## Elastic constant C11 and formation energy of crystals that contain caesium

Using LDA in CP2K, we calculated the elastic constant C11 and formation energy of 7 crystals that contain caesium, and the results are listed below.

| crystal | structure | C11 (GPa) | formation energy (eV/atom) |
|---|---|---|---|
| Cs4TiSe4 | P-43m | 33.52 | −1.227 |
| CsKS | half-Heusler | 33.96 | −1.122 |
| CsHgSb | P6_3/mmc | 65.78 | −0.434 |
| CsLaTe2 | R-3m | 53.13 | −1.507 |
| CsKTe | half-Heusler | 23.02 | −1.030 |
| CsSnAs | P6_3mc | 53.08 | −0.403 |
| CsKSe | half-Heusler | 29.01 | −1.084 |

Of all entries, CsSnAs has the highest formation energy at −0.403 eV/atom, and CsLaTe2 has the lowest formation energy at −1.507 eV/atom. In this table, formation energy and elastic constant C11 show no clear relation to each other. Moving one element down its group gives the series CsKS −1.122 eV/atom, CsKSe −1.084 eV/atom, CsKTe −1.030 eV/atom. The formation energy increases at each step.